The following table contains the bulk modulus, minimum optical phonon frequency, Debye temperature and density of 17 crystals that contain nitrogen. None of the values are measured. They were obtained from calculations with SevenNet-0 in SevenNet 0.13.0.

| crystal | bulk modulus (GPa) | min. optical phonon at Γ (cm⁻¹) | elastic Debye temperature (K) | density (g/cm³) |
|---|---|---|---|---|
| Li3IrN (Pm-3m) | 37 | 124.6 | 250 | 6.53 |
| Li16Sb2N8O (R-3) | 73 | 117.1 | 646 | 2.97 |
| Ti2INF2 (Pmmm) | 102 | 76.1 | 423 | 4.82 |
| GaIn6N7 (R3m) | 118 | 39.6 | 371 | 6.54 |
| Zn2GaNO2 (Cmc2_1) | 139 | 102.6 | 436 | 5.57 |
| YInN2 (C2/m) | 150 | 87.8 | 447 | 6.87 |
| Hf2Nb2SiN5 (Immm) | 180 | -372.9 | 456 | 9.99 |
| Sc2AlGa2N5 (R3m) | 215 | 81.0 | 644 | 5.37 |
| Hf2TiCN2 (P3m1) | 249 | 81.1 | 486 | 10.94 |
| Hf3C2N (Immm) | 251 | 101.9 | 466 | 12.94 |
| NbCrMoN3 (Imm2) | 258 | 67.9 | 406 | 7.63 |
| ZrHf2TiN4 (R3m) | 272 | 80.9 | 472 | 10.13 |
| Ti4CrN5 (Immm) | 278 | 88.0 | 703 | 5.45 |
| Zr2Hf2NbN5 (R3m) | 279 | 72.5 | 444 | 9.87 |
| Hf2Ti2TaN5 (R3m) | 283 | 68.5 | 435 | 10.94 |
| TaWCN (P3m1) | 306 | 38.4 | 373 | 14.85 |
| TaNbN2 (P-62m) | 327 | 119.3 | 546 | 11.37 |

The density and the bulk modulus tend to rise together: most crystals with a higher density also have a higher bulk modulus. The comparison of Hf2Nb2SiN5 with Ti4CrN5 runs against this pattern. Although Hf2Nb2SiN5 has a higher density (9.99 g/cm³ versus 5.45 g/cm³), its bulk modulus of 180 GPa is lower than that of Ti4CrN5 (278 GPa). Of the crystals listed, 3 contain tantalum. Their mean bulk modulus is 305 GPa, while the mean for all others is 186 GPa. In the table of phonon frequencies, a negative value stands for an imaginary frequency. An imaginary frequency means that the structure is not stable in this form.